### Calculated change in volume per atom, substitution energy and distance to the site's neighbours of point defects in crystals that contain silicon

Below are the change in volume per atom, substitution energy and distance to the site's neighbours of 9 point defects in crystals that contain silicon. None of these numbers comes from experiment. They were all calculated in the unnamed plane-wave code at the r2SCAN level.

\begin{tabular}{lrrrrr}
\hline
crystal & crystal structure & defect & change in volume (\%) & substitution energy (eV) & mean distance to neighbours (Å) \\
\hline
BaPtSi3 & I4mm & Ca-doped, cell of 25 atoms & -2.122 & -0.06 & 3.31 \\
HfPtSi & Pnma & Ti-doped, cell of 24 atoms & -0.893 & 0.34 & 3.01 \\
Pt2SiGe & Pm & Al-doped, cell of 32 atoms & -0.454 & -1.46 & 2.66 \\
Zr3TiPt4Si4 & Pm & Pd-doped, cell of 24 atoms & 0.006 & 0.54 & 2.81 \\
ThSiS & I4/mmm & Cl-doped, cell of 30 atoms & 0.181 & 0.56 & 3.00 \\
WSi2 & P6\_222 & Cu-doped, cell of 27 atoms & 0.220 & 0.01 & 2.60 \\
MoSiGe & I4mm & Al-doped, cell of 27 atoms & 0.532 & -0.06 & 2.69 \\
SiS2 & I-42d & In-doped, cell of 48 atoms & 1.422 & 1.87 & 2.45 \\
Si3N4 & P6\_3/m & Ir-doped, cell of 42 atoms & 1.463 & 7.81 & 1.97 \\
\hline
\end{tabular}

The distance to the site's neighbours and the change in volume per atom tend to move in opposite directions in this table. A crystal with a larger distance to the site's neighbours will most often have a smaller change in volume per atom. A few may break the pattern. Not every pair follows the trend. For Cl-doped ThSiS the distance to the site's neighbours is 3.00 Å and the change in volume per atom is 0.181 %. For Al-doped Pt2SiGe they are 2.66 Å and -0.454 %. So Cl-doped ThSiS has the larger distance to the site's neighbours, but its change in volume per atom is larger. Start with the extremes. Ir-doped Si3N4 has the largest change in volume per atom in the table, at 1.463 %. Ca-doped BaPtSi3 has the smallest, at -2.122 %.

Each defect is neutral. The energy counts atoms as taken from or given to the pure elements.